Computed maximum zone-centre phonon frequency without LO shift, elastic constant C44 and shear modulus of crystals of space group I4mm

The table lists the maximum zone-centre phonon frequency without LO shift, elastic constant C44 and shear modulus of 12 crystals of space group I4mm, calculated with MACE-MPA-0 in MACE.

\begin{tabular}{lrrr}
\hline
crystal & max. phonon at Γ, no LO shift (cm⁻¹) & C44 (GPa) & shear modulus (GPa) \\
\hline
NiMoGe & 177.9 & 46 & 31 \\
LuNiPtSi2 & 350.6 & 60 & 42 \\
TiAlIr & 323.2 & 75 & 73 \\
LaCo2SiGe & 335.7 & 78 & 67 \\
Nb2VCN2 & 551.2 & 81 & 109 \\
GdCo2SiGe & 354.9 & 89 & 75 \\
HfTiVN3 & 601.9 & 95 & 122 \\
TiAlCu & 280.5 & 99 & 66 \\
AlCoCu & 284.0 & 113 & 64 \\
Hf3VCN3 & 555.9 & 139 & 156 \\
VW4Si9Ge & 405.1 & 160 & 172 \\
TiTa3VC5 & 693.9 & 181 & 214 \\
\hline
\end{tabular}

In general, a higher shear modulus goes with a higher maximum zone-centre phonon frequency without LO shift in this table. One exception is TiAlIr compared with LuNiPtSi2. Its shear modulus of 73 GPa exceeds the 42 GPa of LuNiPtSi2, while its maximum zone-centre phonon frequency without LO shift of 323.2 cm⁻¹ is lower than the 350.6 cm⁻¹ of LuNiPtSi2. A further case concerns VW4Si9Ge and HfTiVN3. Here VW4Si9Ge has the higher shear modulus, 172 GPa against 122 GPa for HfTiVN3, and its maximum zone-centre phonon frequency without LO shift (405.1 cm⁻¹) is still lower than that of HfTiVN3 (601.9 cm⁻¹). A mean maximum zone-centre phonon frequency without LO shift of 561.6 cm⁻¹ is found for the 5 crystals that contain vanadium. The other crystals average 301.0 cm⁻¹. Of the crystals in the table, TiTa3VC5 has the highest maximum zone-centre phonon frequency without LO shift, at 693.9 cm⁻¹, and NiMoGe has the lowest maximum zone-centre phonon frequency without LO shift, at 177.9 cm⁻¹.